For 8 crystals of three elements, the refractive index at 589 nm, extinction coefficient at 193 nm and refractive index at 193 nm were computed with r2SCAN (shifted to the B3LYP gap) using VASP, and the results are collected in the following table.

| crystal | refractive index at 589 nm | extinction coefficient at 193 nm | refractive index at 193 nm |
|---|---|---|---|
| TiSnBr6 (Fm-3m) | 2.557 | 0.92 | 1.036 |
| CsPbI3 (Cmcm) | 2.213 | 1.08 | 1.105 |
| MgSiO3 (R-3) | 1.653 | 0.00 | 1.759 |
| ZnSnP2 (I-42d) | 3.503 | 2.87 | 2.004 |
| TiSnF6 (Fm-3m) | 1.606 | 1.18 | 2.058 |
| CuBSe2 (I-42d) | 2.879 | 1.74 | 2.066 |
| CuInS2 (P-4m2) | 2.651 | 1.52 | 2.544 |
| CuBS2 (I-42d) | 2.686 | 1.93 | 2.742 |

When the crystals are compared in pairs, the one with the higher extinction coefficient at 193 nm usually also has the higher refractive index at 589 nm. A counterexample is TiSnF6, whose extinction coefficient at 193 nm (1.18) is higher than that of TiSnBr6 (0.92) but whose refractive index at 589 nm (1.606) is lower than the value for TiSnBr6 (2.557). The lowest refractive index at 589 nm was calculated for TiSnF6, 1.606, whereas ZnSnP2 reaches the highest refractive index at 589 nm in the set, 3.503.